For 11 films with (10-10) faces, the band gap, electron affinity and ionisation energy were calculated with SCAN, using VASP. The results are given in the table below. All calculations use crystal structures that had previously been relaxed with PBE.

| crystal | crystal structure | film | band gap (eV) | electron affinity (eV) | ionisation energy (eV) |
|---|---|---|---|---|---|
| CdS(10-10) | wurtzite | 18.2 Å | 1.61 | 4.6 | 6.2 |
| Cd2SeS(10-10) | – | 8 Å, S at the surface | 1.81 | 4.4 | 6.2 |
| Mg6Te2SeS3(10-10) | P31m | 19.2 Å | 2.91 | 3.3 | 6.2 |
| ZnS(10-10) | P6_3mc | 16.7 Å | 2.23 | 3.9 | 6.1 |
| GaN(10-10) | wurtzite | 11.2 Å | 1.72 | 4.2 | 5.9 |
| AlN(10-10) | wurtzite | 10.8 Å | 3.05 | 2.8 | 5.9 |
| Cd3Te2Se(10-10) | – | 12 Å, Se at the surface | 1.35 | 4.4 | 5.8 |
| Cd6Te5Se(10-10) | P31m | 13.9 Å | 1.48 | 4.2 | 5.6 |
| CdTe(10-10) | – | 12 Å, Te at the surface | 1.42 | 4.1 | 5.5 |
| InP(10-10) | wurtzite | 14.6 Å | 1.13 | 4.2 | 5.4 |
| LiZnSb(10-10) | P6_3mc | 7.7 Å | 0.38 | 3.8 | 4.2 |

In most cases, the crystals with a higher ionisation energy are also those with a larger band gap. The tendency does not hold for every pair. For CdS(10-10), the ionisation energy is higher than for AlN(10-10) (6.2 eV and 5.9 eV), but the band gap is smaller (1.61 eV and 3.05 eV). The band gap ranges from 0.38 eV for LiZnSb(10-10) to 3.05 eV for AlN(10-10).